Point defects in crystals that contain silicon: density of states near the Fermi level and distance to the site's neighbours

Density of states near the Fermi level and distance to the site's neighbours, calculated with PBE in VASP 6.6.1, for 9 point defects in crystals that contain silicon. Values are below.

| crystal | crystal structure | defect | DOS within 0.4 eV of the Fermi level (states/eV per atom) | mean distance to neighbours (Å) |
|---|---|---|---|---|
| SrAl2Si2 | P-3m1 | Zn-doped, cell of 30 atoms | 0.2 | 2.5655 |
| WMo3Si4Ge4 | P4mm | Ga-doped, cell of 24 atoms | 0.2 | 2.6945 |
| CoNi4Si10 | Immm | 25% Cu | 0.3 | 2.4097 |
| Ca3LaSi8 | P-4m2 | 12.5% Al | 0.3 | 2.4461 |
| HfTiSi4 | Amm2 | 25% Ga | 0.3 | 2.6974 |
| PdSi | P2_13 | As-doped, cell of 32 atoms | 0.4 | 2.8749 |
| WSiC2 | R3m | 7.14% P | 0.4 | 2.2248 |
| TiSi | Pnma | 6.25% Ge | 0.4 | 2.6169 |
| TiNiSi2 | P4/mmm | Fe-doped, cell of 32 atoms | 0.5 | 2.6067 |

Distance to the site's neighbours runs from 2.2248 Å for WSiC2 with 7.14% P up to 2.8749 Å for As-doped PdSi. In this table, distance to the site's neighbours does not track density of states near the Fermi level in any visible way.